The table lists the elastic constant C12, Poisson's ratio and elastic constant C44 of 8 crystals that contain indium, calculated with PBE+D3(BJ) in Quantum ESPRESSO 7.5.

| crystal | structure | C12 (GPa) | Poisson's ratio | C44 (GPa) |
|---|---|---|---|---|
| InBAsN | P-6m2 | 152.90 | 0.328 | 1.6 |
| InN | wurtzite | 101.79 | 0.322 | 46.3 |
| In2AsP | P-4m2 | 27.87 | 0.296 | 37.4 |
| InS | P6_3/mmc | 25.48 | 0.276 | 10.0 |
| In4SeS3 | P3m1 | 23.27 | 0.272 | 9.4 |
| In2SeS | R3m | 22.72 | 0.270 | 10.7 |
| In2TeSe | R3m | 17.34 | 0.259 | 11.2 |
| Ca2LiIn | Heusler | 22.79 | 0.214 | 32.8 |

Across the table, the Poisson's ratio spans from 0.214 for Ca2LiIn up to 0.328 for InBAsN. A higher elastic constant C12 generally goes with a higher Poisson's ratio, although not in every case.

A departure from this pattern appears for Ca2LiIn and In2SeS. The elastic constant C12 is higher for Ca2LiIn (22.79 GPa) than for In2SeS (22.72 GPa), yet the Poisson's ratio is lower for Ca2LiIn (0.214) than for In2SeS (0.270). The elastic constant C12 is almost equal for In2SeS (22.72 GPa) and Ca2LiIn (22.79 GPa), whereas the Poisson's ratio is 0.270 and 0.214, respectively.